Data on crystals of space group Ima2 that contain selenium: volume per atom, density and formation energy

The table lists the volume per atom, density and formation energy of 6 crystals of space group Ima2 that contain selenium, calculated with MACE-MPA-0 in MACE. No calculation is needed for the mean atomic mass, which follows from the formula.

```
crystal       volume per atom (Å³)  mean atomic mass (u)  density (g/cm³)  formation energy (eV/atom)
Na3AlSeC                      20.4                    31              2.5                      -0.157
Zn2SeS                        21.9                    60              4.6                      -0.758
MgZn2HgSe2S2                  24.4                    72              4.9                      -0.725
GaInTeSe                      29.5                    98              5.5                      -0.413
NbAg3Te3Se                    33.1                   110              5.5                      -0.335
RbK3Te4Se                     45.4                    88              3.2                      -0.578
```

Across the table, the mean atomic mass tends to be higher in crystals whose density is higher. The tendency does not hold for Zn2SeS and RbK3Te4Se. Although the density of Zn2SeS, 4.6 g/cm³, is higher than that of RbK3Te4Se, 3.2 g/cm³, its mean atomic mass of 60 u is lower than the 88 u of RbK3Te4Se. The lower density of RbK3Te4Se compared with Zn2SeS comes from the room its atoms take up. Its volume per atom is 45.4 Å³ against 21.9 Å³, which more than offsets the heavier atoms of RbK3Te4Se, since density is mass over volume per atom.